### Volume per atom, density and Young's modulus for a set of crystals of four elements

Listed: volume per atom, density and Young's modulus of 14 crystals of four elements, computed with PET-MAD-S 1.6+D3(BJ) in UPET 0.3.1. The mean atomic mass is not a calculated result. It follows from the formula.

```
crystal     structure  volume per atom (Å³)  mean atomic mass (u)  density (g/cm³)  Young's modulus (GPa)
YSc2AlN4          R3m                 11.18                 32.73            4.860                 342.98
ZnCd3TeS3         R3m                 25.56                 78.30            5.087                  49.35
Mg2CdHgI8          Pm                 40.14                114.73            4.747                  14.93
BiAs3Te5Se         Cm                 29.47                115.07            6.483                  34.90
Ca2H2BrCl        P4mm                 17.86                 32.92            3.061                  59.14
Al4SbAsP2        Pmm2                 22.82                 45.82            3.333                  98.61
ZrHfTi2S8        P3m1                 20.81                 51.83            4.136                  66.17
Hf3TiSe4S4       P3m1                 22.84                 85.62            6.225                  50.21
Pt2SnSe4S2         C2                 22.39                 98.76            7.323                  57.02
Si2GePb3C6       P31m                 14.38                 68.54            7.915                 206.02
HfTiBrCl7          P1                 26.73                 55.44            3.444                  17.90
YSc2InN4          R3m                 12.26                 43.71            5.918                 303.34
SiGe4SnN8          Pm                 12.47                 39.24            5.225                 192.67
ZrTiPt2Si2     Pmn2_1                 15.36                 97.57           10.548                 229.53
```

Where the Young's modulus is higher, the volume per atom is usually smaller. Compare Al4SbAsP2 (Young's modulus 98.61 GPa, volume per atom 22.82 Å³) with Ca2H2BrCl (Young's modulus 59.14 GPa, volume per atom 17.86 Å³). Al4SbAsP2 has the higher Young's modulus, yet the larger volume per atom.

A mean Young's modulus of 279.66 GPa is found for the 3 crystals that contain nitrogen, against 80.34 GPa for the rest. The Young's modulus ranges from 14.93 GPa for Mg2CdHgI8 to 342.98 GPa for YSc2AlN4.